Density of states near the Fermi level and Fermi velocity of crystals with the Heusler structure that contain tin

Calculated values of density of states near the Fermi level and Fermi velocity for 9 crystals with the Heusler structure that contain tin follow. Method: WC. Program: FLEUR. Geometries come from a prior relaxation with PBE. Mean atomic mass is derived from composition and is not a calculated result.

```
crystal,DOS within 0.2 eV of the Fermi level (states/eV per atom),mean Fermi velocity (×10⁵ m/s),mean atomic mass (u)
CuRh2Sn,0.4,5.04,97.0
MnRh2Sn,0.5,4.12,94.9
InNi2Sn,0.3,7.62,87.7
Ni2RuSn,1.3,1.53,84.3
Ni2CuSn,0.6,6.01,74.9
VCo2Sn,1.0,1.61,71.9
VNi2Sn,1.2,1.95,71.8
VFe2Sn,1.1,1.45,70.3
Li2LaSn,0.4,6.16,67.9
```

The density of states near the Fermi level mostly falls as the Fermi velocity rises, being lower in crystals whose Fermi velocity is higher. The tendency fails for Ni2RuSn compared with VFe2Sn: Fermi velocity 1.53 ×10⁵ m/s against 1.45 ×10⁵ m/s, yet density of states near the Fermi level 1.3 states/eV per atom against 1.1 states/eV per atom, so its density of states near the Fermi level is higher despite its higher Fermi velocity.